**A comparison of density of states near the Fermi level and Fermi velocity among elemental crystals**

Here we give the density of states near the Fermi level and Fermi velocity for 6 elemental crystals. These are calculated values, obtained with r2SCAN in VASP. The crystal structures used here had been relaxed beforehand with LDA.

```
crystal      DOS within 0.2 eV of the Fermi level (states/eV per atom)  mean Fermi velocity (×10⁵ m/s)
Ag (fcc)                                                         0.243                           15.13
Au (fcc)                                                         0.264                           14.40
Ti (hcp)                                                         0.839                            3.17
Ni (I4/mmm)                                                      1.033                            4.14
Ni (bcc)                                                         1.675                            3.20
Tm (hcp)                                                         2.192                            1.14
```

Ag and Tm mark the lower and upper limits of the density of states near the Fermi level, with 0.243 states/eV per atom and 2.192 states/eV per atom respectively. Crystals with a higher Fermi velocity tend to have a lower density of states near the Fermi level, though not without exceptions.

The trend has exceptions. Ni (I4/mmm) has a higher Fermi velocity than Ti (4.14 ×10⁵ m/s against 3.17 ×10⁵ m/s), yet its density of states near the Fermi level, 1.033 states/eV per atom, is higher than that of Ti, 0.839 states/eV per atom. Compare Ti (Fermi velocity 3.17 ×10⁵ m/s, density of states near the Fermi level 0.839 states/eV per atom) with Ni (bcc) (Fermi velocity 3.20 ×10⁵ m/s, density of states near the Fermi level 1.675 states/eV per atom). The Fermi velocity nearly agrees, while the density of states near the Fermi level does not.